### Maximum gap near the Fermi level, change in volume per atom and distance to the site's neighbours of point defects in crystals that contain sulfur

The table lists 12 point defects in crystals that contain sulfur with their maximum gap near the Fermi level, change in volume per atom and distance to the site's neighbours. Every value comes from my PBE+D3(BJ) calculations in the unnamed code.

| crystal | crystal structure | defect | max. gap near the Fermi level (eV) | change in volume (%) | mean distance to neighbours (Å) |
|---|---|---|---|---|---|
| SiS2 | Ibam | Al-doped, cell of 48 atoms | 2.54 | -0.1 | 2.254 |
| SnS2 | CdI2 type | 11.1% Ga, +1.6% biaxial strain in the (0001) plane | 0.81 | -3.8 | 2.519 |
| MoSeS | R3m | Br-doped, −3% biaxial strain in the (0001) plane, cell of 36 atoms | 0.79 | 1.0 | 2.567 |
| W2MoS6 | Cm | Nb-doped, cell of 36 atoms | 0.79 | -0.2 | 2.443 |
| SiSeS | Pban | Br-doped, cell of 48 atoms | 0.74 | 1.1 | 2.671 |
| Ga3InSe3S | P3m1 | I-doped, cell of 32 atoms | 0.70 | 1.5 | 2.783 |
| WMo3Se4S4 | Cm | 8.33% V | 0.69 | -0.7 | 2.393 |
| WMoSe3S | Cm | Sb-doped, cell of 24 atoms | 0.63 | 1.2 | 2.729 |
| PtSnSeS3 | P3m1 | 11.1% Sb, −0.8% biaxial strain in the (0001) plane | 0.57 | 0.2 | 2.572 |
| W3MoS8 | Imm2 | Re-doped, cell of 24 atoms | 0.47 | -0.4 | 2.395 |
| WMoSeS3 | P3m1 | I-doped, cell of 24 atoms | 0.44 | 1.2 | 2.769 |
| W4SeS7 | P3m1 | 3.57% Cl | 0.27 | 0.0 | 2.525 |

I see a general trend: a larger change in volume per atom usually comes with a larger distance to the site's neighbours. One case that goes against this is Al-doped SiS2 and SnS2 with 11.1% Ga: Al-doped SiS2 has the larger change in volume per atom of the two (-0.1 % against -3.8 %), yet its distance to the site's neighbours of 2.254 Å is smaller than the 2.519 Å of SnS2 with 11.1% Ga. For the 8 crystals that contain selenium I get a mean distance to the site's neighbours of 2.626 Å, against 2.403 Å for all the others.